This table gives the formation energy, density and lattice parameter a of 11 crystals of space group P6_3/mcm. The values come from PBE calculations run in the unnamed code. The mean atomic mass was taken from the formula, not from the calculations.

| crystal | mean atomic mass (u) | formation energy (eV/atom) | density (g/cm³) | a (Å) |
|---|---|---|---|---|
| Zr5AuSn3 | 112.1 | −0.599 | 8.46 | 8.771 |
| W5Ge3 | 142.1 | 0.306 | 15.15 | 7.439 |
| Ba6GaN5 | 80.3 | −0.435 | 5.30 | 7.085 |
| La5Pb3 | 164.5 | −0.562 | 7.68 | 9.632 |
| Zr5CuSn3 | 97.3 | −0.548 | 7.58 | 8.672 |
| Ca6GaN5 | 31.7 | −0.783 | 2.98 | 6.328 |
| Mo5Ge3 | 87.2 | −0.012 | 9.37 | 7.449 |
| La5Sn3 | 131.3 | −0.695 | 6.32 | 9.539 |
| Y5Si3H | 58.9 | −0.743 | 4.53 | 8.464 |
| Hf5Ge3 | 138.8 | −0.669 | 11.97 | 7.996 |
| Sr6GaN5 | 55.5 | −0.578 | 4.34 | 6.710 |

La5Pb3 has the largest lattice parameter a, with 9.632 Å. Ca6GaN5 has the smallest, with 6.328 Å. Crystals with a larger lattice parameter a mostly have a higher mean atomic mass as well. This is a tendency, and exceptions occur. Zr5CuSn3 and W5Ge3 go against this tendency. Zr5CuSn3 has the larger lattice parameter a of the two (8.672 Å against 7.439 Å). Yet its mean atomic mass is lower (97.3 u against 142.1 u). A mean lattice parameter a of 6.708 Å holds for the 3 crystals that contain gallium. The remaining crystals give a mean of 8.495 Å. Consider the series Ca6GaN5 6.328 Å, Sr6GaN5 6.710 Å, Ba6GaN5 7.085 Å. One element moves down its group, and the lattice parameter a rises at every step. W5Ge3 and Mo5Ge3 have nearly the same lattice parameter a, at 7.439 Å and 7.449 Å. Their values of the mean atomic mass differ clearly, at 142.1 u and 87.2 u.